Here we give the net spin moments per atom for 15 crystals of space group P-6m2. These are calculated values, obtained with r2SCAN in VASP 6.6.1. Unlike the other columns, the mean atomic mass comes from the formula alone, not from the calculations.

| crystal | mean atomic mass (u) | net moment per atom (μB) |
|---|---|---|
| CoRu3 | 91 | 0.4 |
| MnFe4CoPt2 | 91 | 2.3 |
| In2CuGeO6 | 46 | 0.1 |
| Cr2SbTe | 88 | 1.8 |
| CsRbNi2Cl6 | 55 | 0.4 |
| TiTa2CN2 | 75 | 0.2 |
| LiFe6P4 | 42 | 1.0 |
| LaNi4Au | 95 | 0.2 |
| HfCrN2 | 65 | 0.6 |
| Fe4AsC2Cl | 45 | 0.9 |
| Co4NiGe | 61 | 1.2 |
| VPt4Ge | 151 | 0.3 |
| ZrTiN2 | 42 | 0.2 |
| NbCrN2 | 43 | 0.2 |
| NiAg9 | 103 | 0.0 |

NiAg9 and MnFe4CoPt2 mark the lower and upper limits of the net spin moment per atom, with 0.0 μB and 2.3 μB respectively. The net spin moment per atom and the mean atomic mass appear to vary independently here.